Electron affinity and minimum direct gap in a set of films with (001) faces

We consider 11 films with (001) faces. Their electron affinity and minimum direct gap were calculated with GPAW at the r2SCAN level and are listed below.

| crystal | crystal structure | film | electron affinity (eV) | minimum direct gap (eV) |
|---|---|---|---|---|
| GeSnO4(001) | I4_1/a | 5.4 Å | 6.092 | 2.09 |
| GeO2(001) | P4_12_12 | 12.6 Å | 5.589 | 2.78 |
| CuAgCl2(001) | – | 11 Å, Cu at the surface | 4.530 | 1.25 |
| CsI3(001) | Pnma | 5.2 Å | 3.939 | 2.36 |
| Si(001) | Ia-3 | 10.0 Å, H-capped | 3.777 | 0.67 |
| Ag4WO4(001) | I4/mmm | 4.8 Å | 3.739 | 1.63 |
| NaAgCl2(001) | – | 11 Å, Na at the surface | 2.663 | 3.70 |
| CaCl2(001) | Pnnm | 4.1 Å | 2.023 | 6.31 |
| BaS(001) | rock salt | 9.6 Å | 1.852 | 2.52 |
| KHgS(001) | C2/m | 7.1 Å | 1.724 | 1.67 |
| KNaTe(001) | Pnma | 4.6 Å | 0.932 | 2.33 |

Knowing the electron affinity of a crystal in this table does not allow a reliable estimate of its minimum direct gap. Of the crystals in the table, 3 contain oxygen. Their mean electron affinity is 5.140 eV, and that of the others 2.680 eV.